Computed effective electron mass and density for crystals that contain nitrogen

This table gives the effective electron mass and density of 9 crystals that contain nitrogen. All values were calculated with r2SCAN using GPAW 26.7.0.

```
crystal           electron mass (mₑ)  density (g/cm³)
ScAl3N4 (P3m1)                  0.93              3.3
RbCaScN2 (P-4m2)                0.44              2.8
Al5BN6 (P3m1)                   0.37              3.3
NaGeNO (R3m)                    0.35              2.9
AlBAsN (R3m)                    0.35              4.2
ZnSiN2 (Pna2_1)                 0.34              4.9
YScAl2N4 (Pmmm)                 0.29              4.6
Al2GaN3 (P3m1)                  0.26              4.2
YScIn2N4 (I-4m2)                0.21              6.8
```

The density ranges from 2.8 g/cm³ for RbCaScN2 to 6.8 g/cm³ for YScIn2N4. The density and the effective electron mass mostly move in opposite directions in this table: a higher density usually goes with a smaller effective electron mass. This does not hold for ZnSiN2 and Al2GaN3. Although the density of ZnSiN2 is higher (4.9 g/cm³ compared with 4.2 g/cm³), its effective electron mass of 0.34 mₑ is larger than the 0.26 mₑ of Al2GaN3.